### Density, volume per atom and effective hole mass for crystals that contain selenium: calculated values

Below, the density, volume per atom and effective hole mass are listed for 9 crystals that contain selenium. These values were obtained from calculations with MS1 in VASP. No calculation was needed for the mean atomic mass, since it follows from the formula.

```
crystal,structure,mean atomic mass (u),density (g/cm³),volume per atom (Å³),hole mass (mₑ)
MgGa2Te2Se2,C2,82.41,4.6,29.540,0.353
MgGa2Te3Se,P1,89.36,4.7,31.247,0.401
MgGa2Se4,I-4,68.52,4.4,25.949,0.912
MgGa2TeSe3,P1,75.47,4.5,27.827,0.440
LaAlSe3,R-3c,80.56,5.6,24.049,0.355
Zn2Be3CdTe3Se3,P31m,74.16,5.2,23.614,0.353
MgZn3Se4,P3m1,67.04,4.7,23.866,0.359
Al2GeSe,I-42d,51.39,3.6,23.903,0.570
SrAg2Se2,P-3m1,92.26,6.1,24.931,0.283
```

Where the density is higher, the effective hole mass is mostly smaller. This does not hold for MgGa2Te3Se and MgGa2Te2Se2. The density of MgGa2Te3Se is higher (4.7 g/cm³ against 4.6 g/cm³), but its effective hole mass is larger, at 0.401 mₑ against 0.353 mₑ. The effective hole mass is largest for MgGa2Se4 (0.912 mₑ) and smallest for SrAg2Se2 (0.283 mₑ). Some of the crystals here exist only on paper, and calculations of this kind cannot show whether all of them can be made.